We tabulate the maximum shift of a host atom and outward shift of the neighbours for 10 point defects in crystals that contain arsenic. Every entry was calculated. The method is PBE, and the program is the unnamed code.

| crystal | crystal structure | defect | max. shift of a host atom (Å) | mean outward shift of neighbours (Å) |
|---|---|---|---|---|
| GaAs | zinc blende | Ga-on-As antisite, cell of 54 atoms | 0.0 | -0.013 |
| Ga3As2P | P3m1 | Ga-on-As antisite (site 1 of 2), +0.5% biaxial strain in the (0001) plane, cell of 24 atoms | 0.1 | 0.018 |
| AlIn5As6 | Cm | Al-on-As antisite (site 1 of 6), cell of 24 atoms | 0.1 | 0.031 |
| Al2AsP | R-3m | P-on-Al antisite, cell of 52 atoms | 0.1 | -0.008 |
| AlGa2In2As5 | R3m | Al-on-As antisite (next to 1 Al and 3 In), cell of 40 atoms | 0.2 | 0.045 |
| In4SbAs2P | Pmm2 | In vacancy (next to 2 As and 2 P), cell of 31 atoms | 0.3 | -0.228 |
| Al2BiAs | P3m1 | Al vacancy (next to 1 As and 3 Bi), cell of 35 atoms | 0.4 | -0.357 |
| Ga4In3As2P5 | Cm | P vacancy (site 3 of 5), cell of 27 atoms | 0.5 | -0.174 |
| Ga2AsN | Cm | As vacancy (site 1 of 4), cell of 31 atoms | 0.5 | -0.326 |
| Mg6BiSbAs2 | Fmm2 | As vacancy, cell of 29 atoms | 0.6 | 0.078 |

The As vacancy in Mg6BiSbAs2 has the largest maximum shift of a host atom in the table, at 0.6 Å. The Ga-on-As antisite in GaAs has the smallest, at 0.0 Å. In this table, the outward shift of the neighbours and the maximum shift of a host atom show no clear relation.